This table covers 9 crystals that contain tungsten. It shows transverse speed of sound, longitudinal speed of sound, maximum zone-centre phonon frequency without LO shift and elastic constant C13. These were computed with PBEsol, using the unnamed code.

```
crystal           transverse speed of sound (km/s)  longitudinal speed of sound (km/s)  max. phonon at Γ, no LO shift (cm⁻¹)  C13 (GPa)
WSi3C4 (P3m1)                                 4.95                               8.427                                 831.7      90.41
WC (WC type)                                  4.34                               7.143                                 621.7     187.93
VWO4 (I-4m2)                                  3.91                               6.811                                 686.0      31.33
WSi2 (P6_222)                                 3.98                               6.680                                 419.4     148.56
Ru8W (I4/mmm)                                 3.69                               6.593                                 232.8     259.13
TaWMo2N2 (P4mm)                               3.51                               6.433                                 609.9     211.02
Nb4WMo5 (P4/mmm)                              3.11                               5.997                                 264.7     155.18
TiWN (R3m)                                    2.79                               5.855                                 615.3     205.53
Ta2VWC2 (P3m1)                                3.20                               5.799                                 691.6     156.70
```

The highest transverse speed of sound in the table belongs to WSi3C4. The lowest belongs to TiWN. Longitudinal speed of sound and transverse speed of sound tend to go together. Where the longitudinal speed of sound is higher, the transverse speed of sound is usually higher too. The tendency does not hold for VWO4 and WSi2. The longitudinal speed of sound is 6.811 km/s for VWO4 and 6.680 km/s for WSi2. The transverse speed of sound is 3.91 km/s for VWO4 and 3.98 km/s for WSi2, so lower for VWO4. Group the crystals. 3 of them contain carbon, with a mean transverse speed of sound of 4.16 km/s. The others give a mean of 3.50 km/s.